Below are 9 crystals of space group Cmcm. For each, the density, minimum optical phonon frequency and Young's modulus were calculated with SevenNet-0, using SevenNet.

```
crystal    density (g/cm³)  min. optical phonon at Γ (cm⁻¹)  Young's modulus (GPa)
MgGe2O5                4.7                           113.46                 183.09
Ni2W                  13.4                           102.32                 165.37
Sc2SnO5                4.3                            97.98                 149.01
TiMoB3                 6.2                            70.32                 222.05
Rh2W                  14.8                            55.66                 161.89
Hf3Pd2Si3             10.3                            49.92                 114.70
Hf3Pt2Si3             12.4                            39.51                 100.79
BaSO4                  3.7                            27.88                  40.98
AsPO4                  3.7                          −260.02                  98.87
```

Crystals with a higher minimum optical phonon frequency tend to have a higher Young's modulus as well. The rule is not strict. Ni2W is an exception. Its minimum optical phonon frequency is higher than that of TiMoB3 (102.32 cm⁻¹ against 70.32 cm⁻¹). Yet its Young's modulus, 165.37 GPa, is lower than that of TiMoB3, 222.05 GPa. The Young's modulus spans a range from 40.98 GPa for BaSO4 to 222.05 GPa for TiMoB3. In the table, a negative phonon frequency stands for an imaginary frequency. An imaginary frequency means that the structure is not stable in this form.